Here we look at 6 crystals of space group Cmm2 that contain phosphorus. For each of them the table gives the band gap, lattice parameter c, volume per atom and density, calculated with PBE in VASP 6.6.1.

| crystal | band gap (eV) | c (Å) | volume per atom (Å³) | density (g/cm³) |
|---|---|---|---|---|
| Y3ZnTlAs2P2 | 0.98 | 6.5604 | 31.477 | 4.4 |
| Ga2In2SbP3 | 0.00 | 5.9481 | 25.785 | 4.7 |
| Ga2In2AsP3 | 0.41 | 5.8230 | 24.257 | 4.6 |
| AlIn3P2N2 | 0.00 | 5.3382 | 19.196 | 5.0 |
| Al2In2AsP3 | 1.18 | 5.7889 | 24.118 | 3.9 |
| In4As3P | 0.00 | 6.1286 | 28.823 | 5.1 |

Of all the crystals listed, In4As3P has the highest density, at 5.1 g/cm³. The lowest density belongs to Al2In2AsP3, at 3.9 g/cm³. Crystals with a higher density tend to have a smaller band gap.

As a rule, PBE slightly overestimates volumes, and as a result it slightly underestimates densities.